The band gap, ionisation energy and electron affinity of films that contain yttrium

The table below lists the band gap, ionisation energy and electron affinity of 7 films that contain yttrium, all calculated with r2SCAN in VASP. Structural relaxation was carried out separately, with PBEsol, ahead of these calculations.

```
crystal          crystal structure                    film  band gap (eV)  ionisation energy (eV)  electron affinity (eV)
Y2Si3N4O3(100)             P-42_1m                   7.6 Å          1.761                     4.5                    2.78
YScN2(110)                  P4/mmm                   9.4 Å          0.444                     3.2                    2.78
YAl2InN4(010)                    –  12 Å, Y at the surface          1.172                     3.0                    1.87
LaYO3(010)                  P2_1/m                   3.8 Å          3.682                     4.8                    1.12
Y2ScAlO6(11-20)              P-6m2                   5.3 Å          3.456                     5.0                    1.59
YScIn2N4(110)                    –   9 Å, Y at the surface          0.244                     3.3                    3.05
La3YO6(010)                     Cm                   3.9 Å          3.322                     4.4                    1.07
```

LaYO3(010) has the largest band gap in the table, at 3.682 eV, and YScIn2N4(110) has the smallest band gap, at 0.244 eV. Crystals with a larger band gap tend to have a smaller electron affinity, though not necessarily without exceptions. Compare Y2Si3N4O3(100) and YAl2InN4(010). Y2Si3N4O3(100) has the larger band gap, 1.761 eV against 1.172 eV, yet the electron affinity of Y2Si3N4O3(100), at 2.78 eV, is larger than the 1.87 eV of YAl2InN4(010). The 4 crystals that contain nitrogen have a mean band gap of 0.905 eV, compared with 3.487 eV for the rest.